Calculations with PBE in VASP were carried out for 16 point defects in crystals that contain selenium, and the resulting change in volume per atom and distance to the site's neighbours are tabulated below.

| crystal | crystal structure | defect | change in volume (%) | mean distance to neighbours (Å) |
|---|---|---|---|---|
| Li2Se3C | P6_3/mcm | 25% B | 0.723 | 1.9638 |
| Ga2CdSe4 | C2 | 10% Si, +1.5% biaxial strain in the (110) plane | 0.367 | 2.3735 |
| CdSe | wurtzite | Al-doped, cell of 36 atoms | −0.259 | 2.4668 |
| ZnAl2Se4 | Ama2 | 12.5% As | 1.276 | 2.4824 |
| Zn3Cd2Te3Se2 | R3m | 16.7% P | −3.768 | 2.5181 |
| ZnHgTeSe | Pmm2 | As-doped, cell of 32 atoms | −1.647 | 2.5244 |
| CoSe2 | Pa-3 | 12.5% Cl | 0.138 | 2.5266 |
| Mg2SeS | P3m1 | P-doped, cell of 32 atoms | −0.302 | 2.5371 |
| PtSnSe | P2_13 | As-doped, cell of 24 atoms | −1.039 | 2.5576 |
| FeSe2 | Pnnm | I-doped, cell of 24 atoms | 2.946 | 2.5642 |
| Cu3SbSe4 | I-42m | 16.7% Cd | 5.222 | 2.6725 |
| PdSe2 | Pa-3 | 6.25% Cl | −0.424 | 2.7489 |
| Cd4Te2SeS | R3m | Br-doped, cell of 32 atoms | 0.884 | 2.9641 |
| Pb4SeS3 | I4/mmm | As-doped, cell of 32 atoms | −1.137 | 2.9850 |
| SnPbSeS | Pmm2 | 12.5% Ga | −1.823 | 2.9868 |
| Sn2TeSe | R-3m | 25% I | 2.707 | 3.4489 |

The largest change in volume per atom in the table is found for Cu3SbSe4 with 16.7% Cd, at 5.222 %, and the smallest change in volume per atom for Zn3Cd2Te3Se2 with 16.7% P, at −3.768 %. No clear relation between the change in volume per atom and the distance to the site's neighbours can be seen in this table.